For 9 crystals that contain gold, we calculated the volume per atom, density of states near the Fermi level and density with MS-PBEl, using VASP 6.6.1. The results are collected in the table below. The mean atomic mass needs no calculation beyond the formula of each crystal.

\begin{tabular}{lrrrr}
\hline
crystal & volume per atom (Å³) & mean atomic mass (u) & DOS within 0.2 eV of the Fermi level (states/eV per atom) & density (g/cm³) \\
\hline
Au5Sn (R32) & 17.895 & 183.93 & 0.3 & 17.1 \\
AgAu3 (Pmm2) & 17.049 & 174.69 & 0.3 & 17.0 \\
InAu3 (Pmm2) & 18.256 & 176.43 & 0.3 & 16.0 \\
CuAu3 (Pmm2) & 15.864 & 163.61 & 0.3 & 17.1 \\
In4AuPd (P4/mmm) & 22.566 & 127.11 & 0.3 & 9.4 \\
In3Au2 (P-3m1) & 22.879 & 147.68 & 0.4 & 10.7 \\
NbAu2 (P6/mmm) & 16.865 & 162.28 & 0.3 & 16.0 \\
Au3Pd (Pmm2) & 16.449 & 174.33 & 0.3 & 17.6 \\
LaAuO3 (cubic perovskite) & 14.247 & 76.78 & 0.1 & 8.9 \\
\hline
\end{tabular}

Crystals with a higher mean atomic mass tend to have a higher density as well, though not necessarily without exceptions. InAu3 and CuAu3 run against this pattern. InAu3 has the higher mean atomic mass (176.43 u vs. 163.61 u), and still its density, 16.0 g/cm³, is lower than the 17.1 g/cm³ found for CuAu3.

InAu3 has heavier atoms than CuAu3, yet it is less dense. The reason is the volume per atom, which is 18.256 Å³ for InAu3 and 15.864 Å³ for CuAu3. Au3Pd has the highest density in the table, at 17.6 g/cm³, and LaAuO3 has the lowest density, at 8.9 g/cm³.